Calculations with PBEsol in GPAW give the band gap, ionisation energy, electron affinity and surface energy of the 10 films that contain sulfur shown in the table.

| crystal | crystal structure | film | band gap (eV) | ionisation energy (eV) | electron affinity (eV) | surface energy (J/m²) |
|---|---|---|---|---|---|---|
| AlCuS2(110) | I-42d | 3.7 Å | 2.6 | 5.927 | 3.35 | 0.5 |
| Al2CS(11-20) | P3m1 | 6.9 Å | 1.5 | 4.947 | 3.41 | 1.2 |
| MgZnCd2S4(11-20) | P3m1 | 4.0 Å | 2.8 | 6.350 | 3.59 | 0.4 |
| Ga2S3(010) | Cc | 6.4 Å | 2.0 | 6.080 | 4.04 | 0.4 |
| GaCuSeS(010) | Cc | 15.4 Å | 0.9 | 5.192 | 4.27 | 0.5 |
| ZnCd2Hg2S5(010) | Cm | 8.1 Å | 1.3 | 5.824 | 4.50 | 0.3 |
| SiS2(110) | I-42d | 11.7 Å | 2.4 | 6.731 | 4.34 | 0.7 |
| Ge2TeS(11-20) | R3m | 4.0 Å | 0.9 | 4.893 | 4.01 | 0.2 |
| Be2CdHgS4(11-20) | P3m1 | 9.3 Å | 1.6 | 5.621 | 4.03 | 0.3 |
| BaZrS3(11-20) | P3m1 | 4.5 Å | 2.6 | 5.417 | 2.84 | 0.3 |

Crystals with a higher ionisation energy generally have a larger band gap. Ga2S3(010) departs from this: its ionisation energy is higher than that of BaZrS3(11-20) (6.080 eV against 5.417 eV), yet its band gap is smaller (2.0 eV against 2.6 eV).